**Point defects in crystals that contain oxygen compared by maximum gap near the Fermi level and maximum atomic spin moment**

The maximum gap near the Fermi level and maximum atomic spin moment of 19 point defects in crystals that contain oxygen were calculated with PBE, using SIESTA, and are collected in the table. All structures were first relaxed using PBEsol.

| crystal | crystal structure | defect | max. gap near the Fermi level (eV) | max. spin moment of an atom (μB) |
|---|---|---|---|---|
| Si2GeO6 | C2 | 12.5% B | 4.30 | 0.257 |
| Sc2AlGaO6 | R3 | Zr-doped, cell of 40 atoms | 4.24 | 0.259 |
| Na2CO3 | C2/m | 12.5% B | 3.98 | 0.279 |
| Zr3HfO8 | Amm2 | Li interstitial, cell of 25 atoms | 3.73 | 0.165 |
| LuAsO4 | I4_1/amd | Mo-doped, cell of 48 atoms | 3.45 | 0.679 |
| Li2TaNbO6 | R3 | Li vacancy (site 1 of 2), cell of 39 atoms | 3.22 | 0.131 |
| LiNbO3 | R3c | Li vacancy, cell of 39 atoms | 3.18 | 0.104 |
| ZrO2 | P4_2/nmc | Zr vacancy, cell of 23 atoms | 3.13 | 0.659 |
| HfO2 | rutile | 6.25% N | 2.70 | 0.675 |
| LaBiO3 | R3c | Pb-doped, cell of 30 atoms | 2.57 | 0.214 |
| ZrGeO4 | Cmmm | Ge vacancy, cell of 23 atoms | 2.20 | 1.048 |
| BaSb2O6 | P-31m | Sb vacancy, cell of 26 atoms | 2.15 | 0.718 |
| Zn4SiSnO8 | I-4 | Li-doped, cell of 28 atoms | 2.11 | 0.124 |
| LiInO2 | I4_1/amd | Li-on-In antisite, +1.2% biaxial strain in the (001) plane, cell of 32 atoms | 2.06 | 0.240 |
| AlGaIn2O6 | P-6m2 | Zn-doped, cell of 40 atoms | 1.90 | 0.150 |
| ZnCdSiO4 | I2_12_12_1 | Zn-on-Si antisite, cell of 28 atoms | 1.86 | 0.397 |
| GeO2 | P3_221 | 5.56% N | 1.40 | 0.884 |
| InCuO2 | R-3m | N-doped, cell of 28 atoms | 0.59 | 0.189 |
| WO3 | P2_1/c | 4.17% N | 0.35 | 0.625 |

No clear link between the maximum gap near the Fermi level and the maximum atomic spin moment can be seen here. Averaged over the 3 crystals that contain germanium, the maximum atomic spin moment is 0.730 μB, against 0.351 μB for the rest. Of all the entries, the Ge vacancy in ZrGeO4 has the largest maximum atomic spin moment, at 1.048 μB. The smallest is that of the Li vacancy in LiNbO3, at 0.104 μB. The maximum gap near the Fermi level hardly differs between the Li vacancy in LiNbO3 and the Zr vacancy in ZrO2 (3.18 eV, 3.13 eV), while the maximum atomic spin moment does: 0.104 μB against 0.659 μB.